A worked example: formation energy, minimum direct gap and mean nearest-neighbour distance in crystals of four elements

Each row of the table is one of 13 crystals of four elements, and the columns give the formation energy, minimum direct gap and mean nearest-neighbour distance. These values were obtained by calculation with LDA in SIESTA 5.4.2.

\begin{tabular}{lrrr}
\hline
crystal & formation energy (eV/atom) & minimum direct gap (eV) & mean nearest-neighbour distance (Å) \\
\hline
Sr2NbAlO6 (Fm-3m) & -3.5270 & 2.952 & 2.065 \\
AlGaCu2Te4 (I-4) & -0.1874 & 0.781 & 2.567 \\
InCuPI (I2\_12\_12\_1) & -0.2105 & 0.523 & 2.404 \\
Mg2SiGeN4 (Pc) & -1.3304 & 3.848 & 1.837 \\
GeSnSeS (Pm) & -0.4381 & 0.675 & 2.603 \\
Zn3AlInO6 (R3m) & -2.2841 & 1.598 & 1.931 \\
Zr2SnPbO6 (P4/mmm) & -2.7969 & 1.986 & 2.223 \\
Sc2GaInN4 (P2/m) & -1.4092 & 1.801 & 2.197 \\
Al2GaAs2P (P3m1) & -0.4687 & 1.441 & 2.401 \\
Mg2ZnAsP (P3m1) & -0.4857 & 1.075 & 2.560 \\
ScAl2GaN4 (Cm) & -1.7179 & 3.524 & 1.909 \\
AlGaIn3P5 (R3m) & -0.2971 & 0.824 & 2.423 \\
ScGa2InO6 (R3) & -2.5475 & 3.074 & 1.961 \\
\hline
\end{tabular}

In this table, minimum direct gap and mean nearest-neighbour distance tend to pull against each other, with a larger minimum direct gap in most cases pairing with a smaller mean nearest-neighbour distance. Sr2NbAlO6 and Zn3AlInO6 run against this tendency. Sr2NbAlO6 has the larger minimum direct gap of the two (2.952 eV and 1.598 eV), while its mean nearest-neighbour distance is larger (2.065 Å and 1.931 Å). For mean nearest-neighbour distance, the table runs from 1.837 Å for Mg2SiGeN4 up to 2.603 Å for GeSnSeS.

These calculations do not settle whether all of the crystals can be made. Some of them have so far only been studied on paper.